## Crystals that contain oxygen: effective electron mass and band gap

Calculations with PBE in VASP supplied the effective electron mass and band gap shown for the 9 crystals that contain oxygen in this table.

```
crystal                 electron mass (mₑ)  band gap (eV)
Mg4ZnO5 (I4/m)                       0.319            3.1
BaCa3Ti4O12 (Im-3m)                  0.567            1.8
LiLaSn2O6 (Fm-3m)                    0.208            1.4
Ca2Ta2O7 (Fd-3m)                     0.719            2.3
BaSr2Sn4PbO12 (I4/mmm)               0.178            0.9
Ca2HfO4 (Pbam)                       0.660            3.9
Mg4Zn3O7 (R3m)                       0.309            2.2
MgZn5O6 (Cm)                         0.184            1.1
Mg2GaIn3O8 (R-3m)                    0.252            1.9
```

The effective electron mass ranges from 0.178 mₑ for BaSr2Sn4PbO12 to 0.719 mₑ for Ca2Ta2O7. Crystals with a larger effective electron mass tend to have a larger band gap as well, though the trend is not strict. Among the crystals that break the pattern are BaCa3Ti4O12 and Mg4Zn3O7, where a larger effective electron mass for BaCa3Ti4O12 (0.567 mₑ against 0.309 mₑ) goes with a smaller band gap (1.8 eV against 2.2 eV). Averaged over the 3 crystals that contain calcium, the effective electron mass is 0.649 mₑ, against 0.242 mₑ for the rest. These results say nothing about whether each crystal can be made, and some of the structures exist only on paper.